**The density and mean nearest-neighbour distance of crystals that contain gold from calculation**

Each row of the table is one of 10 crystals that contain gold. The columns give the density and mean nearest-neighbour distance. All entries were obtained with r2SCAN in the unnamed plane-wave code.

| crystal | structure | density (g/cm³) | mean nearest-neighbour distance (Å) |
|---|---|---|---|
| Na12CuAgAu2O8 | Amm2 | 3.828 | 2.119 |
| AuBSe2 | P3m1 | 7.492 | 2.269 |
| CuAu7 | Fm-3m | 17.713 | 2.881 |
| InAu | P-3m1 | 10.988 | 2.779 |
| CoAuSn | I4/mmm | 12.181 | 2.655 |
| ZrAu2 | I4/mmm | 14.327 | 2.912 |
| Cs4Au6S5 | P31m | 6.203 | 2.647 |
| MgAlAu2 | P6_3/mmc | 10.350 | 2.697 |
| Ta3Au | Pm-3n | 17.372 | 2.682 |
| Al3Au5 | Cmmm | 13.466 | 2.720 |

The highest density in the table belongs to CuAu7, with 17.713 g/cm³. The lowest belongs to Na12CuAgAu2O8, with 3.828 g/cm³. Where the density is higher, the mean nearest-neighbour distance is mostly larger too.

Compare Ta3Au with InAu. Ta3Au has the higher density of the two, 17.372 g/cm³ against 10.988 g/cm³. Its mean nearest-neighbour distance is still smaller, 2.682 Å against 2.779 Å. This pair is an exception. A further exception involves CoAuSn and MgAlAu2. The density is 12.181 g/cm³ for CoAuSn and 10.350 g/cm³ for MgAlAu2. So CoAuSn has the higher density. Its mean nearest-neighbour distance of 2.655 Å is nevertheless smaller than the 2.697 Å of MgAlAu2.